Using SIESTA 5.4.2 with PBE+D3(BJ), the effective hole mass and mean nearest-neighbour distance were calculated for each of 13 crystals that contain chlorine, and the table records the results.

| crystal | structure | hole mass (mₑ) | mean nearest-neighbour distance (Å) |
|---|---|---|---|
| Cs2CdClF3 | Immm | 0.9 | 2.4793 |
| Cs2CdCl2F2 | I4/mmm | 0.8 | 2.4910 |
| Li5BrCl4 | I4/mmm | 1.0 | 2.5017 |
| LiAgCl2 | R-3m | 1.0 | 2.6096 |
| AgCl | rock salt | 0.7 | 2.7654 |
| NaCl | rock salt | 1.3 | 2.7985 |
| Bi2S2ICl | Pmn2_1 | 0.9 | 2.8043 |
| Bi2Se2ICl | Pmn2_1 | 0.9 | 2.8900 |
| KPb2PCl2 | P-6m2 | 0.6 | 3.0149 |
| KSr2AsCl2 | P-6m2 | 0.9 | 3.1074 |
| BaCl2 | fluorite | 1.2 | 3.1646 |
| CsSnI2Cl | Pmmm | 0.4 | 3.1926 |
| Cs3BrCl2 | P-6m2 | 4.0 | 3.5110 |

Reading down the column, we found the largest mean nearest-neighbour distance for Cs3BrCl2 (3.5110 Å) and the smallest mean nearest-neighbour distance for Cs2CdClF3 (2.4793 Å). Knowing the mean nearest-neighbour distance of a crystal in this set did not tell us much about its effective hole mass.